# Calculated maximum zone-centre phonon frequency without LO shift, lattice parameter a and elastic constant C12 of crystals with the cubic perovskite structure

The table lists the maximum zone-centre phonon frequency without LO shift, lattice parameter a and elastic constant C12 of 9 crystals with the cubic perovskite structure. All values were calculated with SevenNet-l3i5 in SevenNet 0.13.0.

| crystal | max. phonon at Γ, no LO shift (cm⁻¹) | a (Å) | C12 (GPa) |
|---|---|---|---|
| LaFeS3 | 273.1 | 4.5266 | 74.45 |
| InCoO3 | 631.0 | 3.7097 | 222.00 |
| RbPbI3 | 69.0 | 6.3583 | 9.88 |
| LaAlO3 | 630.3 | 3.8108 | 141.51 |
| GaCoO3 | 571.8 | 3.6905 | 183.34 |
| YAlO3 | 726.0 | 3.7190 | 130.95 |
| BaZrO3 | 471.8 | 4.2555 | 78.37 |
| AlCoO3 | 666.1 | 3.6244 | 175.35 |
| ScInO3 | 619.0 | 4.0680 | 79.01 |

The table shows a tendency. A larger lattice parameter a usually comes with a lower elastic constant C12. Compare InCoO3 with AlCoO3. InCoO3 has the larger lattice parameter a of the two, 3.7097 Å against 3.6244 Å. Its elastic constant C12 is still higher, 222.00 GPa against 175.35 GPa. This pair is an exception. The 3 crystals that contain cobalt have a mean elastic constant C12 of 193.56 GPa. The others have a mean of 85.69 GPa.